**Table of formation energy and lattice parameter a for crystals of space group F-43m that contain chlorine**

Calculations with PET-OMAD-S in UPET 0.3.1 give the formation energy and lattice parameter a of the 9 crystals of space group F-43m that contain chlorine shown in the table. Note on the columns: the mean atomic mass is obtained from the formula, not from the calculations.

<table>
<tr><th>crystal</th><th>formation energy (eV/atom)</th><th>mean atomic mass (u)</th><th>a (Å)</th></tr>
<tr><td>CsRbNaYCl6</td><td>−2.1668</td><td>54.3</td><td>10.6201</td></tr>
<tr><td>CsKNaYCl6</td><td>−2.1462</td><td>49.7</td><td>10.5988</td></tr>
<tr><td>CsNaYTlCl6</td><td>−1.9334</td><td>66.2</td><td>10.5600</td></tr>
<tr><td>CsKScAgCl6</td><td>−1.8041</td><td>53.8</td><td>10.2633</td></tr>
<tr><td>CsKLaAgCl6</td><td>−1.6869</td><td>63.1</td><td>10.8126</td></tr>
<tr><td>CsKInAgCl6</td><td>−1.3954</td><td>60.7</td><td>10.3260</td></tr>
<tr><td>CsTlSnCl6</td><td>−1.3114</td><td>74.3</td><td>10.1106</td></tr>
<tr><td>CsKAgSbCl6</td><td>−1.2896</td><td>61.4</td><td>10.5314</td></tr>
<tr><td>CsKAgAuCl6</td><td>−1.0767</td><td>69.0</td><td>10.0998</td></tr>
</table>

The lattice parameter a and the formation energy tend to run in opposite directions: where the lattice parameter a is larger, the formation energy is usually lower. The trend does not hold for every pair. CsKLaAgCl6 has the larger lattice parameter a (10.8126 Å against 10.5988 Å), yet its formation energy is higher than that of CsKNaYCl6 (−1.6869 eV/atom against −2.1462 eV/atom). Likewise, CsKAgSbCl6 has a larger lattice parameter a than CsKScAgCl6, 10.5314 Å against 10.2633 Å, while the formation energy of CsKAgSbCl6 is higher than that of CsKScAgCl6, −1.2896 eV/atom against −1.8041 eV/atom. The lattice parameter a ranges from 10.0998 Å for CsKAgAuCl6 to 10.8126 Å for CsKLaAgCl6. The mean lattice parameter a is 10.5930 Å over the 3 crystals that contain sodium and 10.3573 Å over the rest.